**Band gap, ionisation energy and electron affinity computed for a set of films with (100) faces**

Below are the calculated band gap, ionisation energy and electron affinity of 10 films with (100) faces. The calculations used LDA as implemented in GPAW. The calculations start from structures that had previously been relaxed with PBEsol.

```
crystal	crystal structure	film	band gap (eV)	ionisation energy (eV)	electron affinity (eV)
SiO2(100)	rutile	18.9 Å	4.637	8.794	4.2
SnSiO4(100)	P-42_1m	4.5 Å	2.530	8.103	5.6
LiSbBr2F2(100)	Pmn2_1	7.8 Å	3.048	6.910	3.9
Zn3Se2S(100)	Cmc2_1	5.9 Å	2.360	6.292	3.9
ZnTl2GeSe4(100)	I-42m	11.9 Å	0.518	5.742	5.2
GaIn2P3(100)	I-4m2	8.1 Å	1.076	5.367	4.3
LiCuBr2(100)	Pmn2_1	4.0 Å	2.311	4.910	2.6
Si3GeSn2(100)	I-4m2	4.1 Å, H-capped	1.382	4.883	3.5
MgCu2O3(100)	Pmmn	8.0 Å	0.183	4.838	4.7
GaIn2Sb3(100)	I-4m2	9.0 Å	0.489	4.572	4.1
```

No clear connection between electron affinity and ionisation energy can be seen among these crystals. Of all the entries, SnSiO4(100) reaches the largest electron affinity and LiCuBr2(100) the smallest, with 5.6 eV and 2.6 eV respectively. Among the 3 crystals that contain oxygen, the electron affinity averages 4.8 eV. For the remaining crystals, the average is 3.9 eV.